### Densities of crystals that contain nitrogen

For 10 crystals that contain nitrogen, densities were calculated with BLYP+D4 using VASP 6.6.1 and are tabulated below. Unlike the other columns, the mean atomic mass is taken from the formula.

```json
[
  {"crystal": "TaN", "structure": "WC type", "density (g/cm³)": 14.7, "mean atomic mass (u)": 97},
  {"crystal": "TaN", "structure": "P-62m", "density (g/cm³)": 13.9, "mean atomic mass (u)": 97},
  {"crystal": "HfN", "structure": "rock salt", "density (g/cm³)": 13.7, "mean atomic mass (u)": 96},
  {"crystal": "GaN", "structure": "WC type", "density (g/cm³)": 6.9, "mean atomic mass (u)": 42},
  {"crystal": "GaN", "structure": "wurtzite", "density (g/cm³)": 6.1, "mean atomic mass (u)": 42},
  {"crystal": "GaN", "structure": "zinc blende", "density (g/cm³)": 6.1, "mean atomic mass (u)": 42},
  {"crystal": "AlN", "structure": "rock salt", "density (g/cm³)": 4.2, "mean atomic mass (u)": 20},
  {"crystal": "BN", "structure": "wurtzite", "density (g/cm³)": 3.5, "mean atomic mass (u)": 12},
  {"crystal": "BN", "structure": "R3m", "density (g/cm³)": 2.4, "mean atomic mass (u)": 12},
  {"crystal": "BN", "structure": "P6_3/mmc", "density (g/cm³)": 2.4, "mean atomic mass (u)": 12}
]
```

Where the mean atomic mass is higher, the density is mostly higher as well. Densities are obtained as mean atomic mass (u) divided by volume per atom (Å³), times 1.6605 for g/cm³. Averaged over the 3 crystals that contain boron, the density is 2.8 g/cm³. Over the others it is 9.4 g/cm³.